Density of states near the Fermi level and Fermi velocity across a set of crystals that contain silver

The entries of the following table give the density of states near the Fermi level and Fermi velocity of 10 crystals that contain silver, as computed with PBE+D3(BJ) in CP2K. Before these calculations, the structures were relaxed with a different method, PBEsol. The mean atomic mass listed in the table is obtained from the formula, not from the calculations.

```
crystal  structure  DOS within 0.2 eV of the Fermi level (states/eV per atom)  mean atomic mass (u)  mean Fermi velocity (×10⁵ m/s)
LiAg2Sn    Heusler                                                       0.22                  85.3                           12.46
LiAlAg2    Heusler                                                       0.26                  62.4                           12.45
LiInAg2    Heusler                                                       0.27                  84.4                           12.80
Ag3Sb         Pmm2                                                       0.28                 111.3                            8.90
LiCdAg2    Heusler                                                       0.29                  83.8                           12.11
AgAu          Pmmn                                                       0.30                 152.4                           10.74
LiCdAg2     P4/mmm                                                       0.30                  83.8                           10.49
Ag3Sb        P-6m2                                                       0.34                 111.3                            9.97
SrIn2Ag     P4/mmm                                                       0.36                 106.3                            7.00
SrZn2Ag     P4/mmm                                                       0.53                  81.6                            5.21
```

Of the crystals listed, LiInAg2 has the highest Fermi velocity (12.80 ×10⁵ m/s), while the lowest Fermi velocity belongs to SrZn2Ag (5.21 ×10⁵ m/s). On the whole, the Fermi velocity runs against the density of states near the Fermi level, with crystals of higher density of states near the Fermi level mostly showing a lower Fermi velocity. Comparing AgAu with Ag3Sb (Pmm2) shows a departure from the tendency: AgAu has the higher density of states near the Fermi level (0.30 states/eV per atom versus 0.28 states/eV per atom) but the higher Fermi velocity (10.74 ×10⁵ m/s versus 8.90 ×10⁵ m/s). The 5 crystals that contain lithium have a mean Fermi velocity of 12.06 ×10⁵ m/s, while the mean for the remaining crystals is 8.36 ×10⁵ m/s.